Computed distance to the site's neighbours and change in volume per atom of point defects in crystals that contain gallium

For 9 point defects in crystals that contain gallium, the distance to the site's neighbours and change in volume per atom were computed with the unnamed plane-wave code using r2SCAN. The values are collected in the table below.

```
crystal,crystal structure,defect,mean distance to neighbours (Å),change in volume (%)
Ga2InAs3,Cm,"25% Sn, +0.8% biaxial strain in the (10-10) plane",2.67,4.4
Ga5In2P7,Imm2,20% Hg,2.52,2.8
Y6ScGaN8,C2/m,6.25% O,2.46,0.6
GaInS3,R3c,"Si-doped, cell of 40 atoms",2.43,0.1
ThGaIr,P-62m,"Cu-doped, cell of 27 atoms",2.95,0.0
GaCuHg2Se4,I-42m,"Na-doped, cell of 32 atoms",2.73,0.0
GaIn3Te4,I-42m,"Ge-doped, cell of 32 atoms",2.74,-0.1
GaHgSbTe,R3m,25% Se,2.69,-2.1
Ga3InP4,Amm2,"N-doped, cell of 32 atoms",2.10,-3.1
```

No clear relation between distance to the site's neighbours and change in volume per atom emerges from this table. Within this set, Ga2InAs3 with 25% Sn shows the largest change in volume per atom and N-doped Ga3InP4 the smallest. Similar as they are in distance to the site's neighbours (2.67 Å for Ga2InAs3 with 25% Sn, 2.69 Å for GaHgSbTe with 25% Se), these two crystals are far apart in change in volume per atom (4.4 % and -2.1 %).